**Films that contain nitrogen: computed work function and mean nearest-neighbour distance**

The work function and mean nearest-neighbour distance of 9 films that contain nitrogen, calculated at the PBE level with Quantum ESPRESSO, are listed in the table.

| crystal | crystal structure | film | work function (eV) | mean nearest-neighbour distance (Å) |
|---|---|---|---|---|
| InN(001) | rock salt | 7.1 Å | 4.3 | 2.3336 |
| W3P2N(100) | – | 9 Å, N at the surface | 4.7 | 2.2281 |
| Zr2HfTiN2(010) | Amm2 | 7.7 Å | 3.4 | 2.1681 |
| Zr3MoN4(11-20) | P-6m2 | 6.2 Å | 3.6 | 2.1188 |
| MoN(11-20) | WC type | 4.3 Å | 4.1 | 2.0888 |
| ZrAlN2(10-10) | P-3m1 | 10.4 Å | 3.3 | 2.0606 |
| Zr2Ti3N5(100) | C2/m | 9.0 Å | 3.6 | 2.0529 |
| ScV2BrN2(11-20) | P-6m2 | 6.2 Å | 3.5 | 2.0452 |
| HfTiN(100) | Pmn2_1 | 6.3 Å | 3.2 | 2.0398 |

Among the crystals listed, W3P2N(100) exhibits the largest work function, at 4.7 eV, while HfTiN(100) exhibits the smallest, at 3.2 eV. A larger work function is generally accompanied by a larger mean nearest-neighbour distance, although the trend is not strict. An exception is provided by Zr2Ti3N5(100) and Zr2HfTiN2(010): Zr2Ti3N5(100) has the larger work function (3.6 eV against 3.4 eV), yet its mean nearest-neighbour distance is smaller (2.0529 Å against 2.1681 Å). Another deviation is observed for ScV2BrN2(11-20) relative to ZrAlN2(10-10). The work function of ScV2BrN2(11-20) is larger, at 3.5 eV compared with 3.3 eV, whereas its mean nearest-neighbour distance is smaller, at 2.0452 Å compared with 2.0606 Å.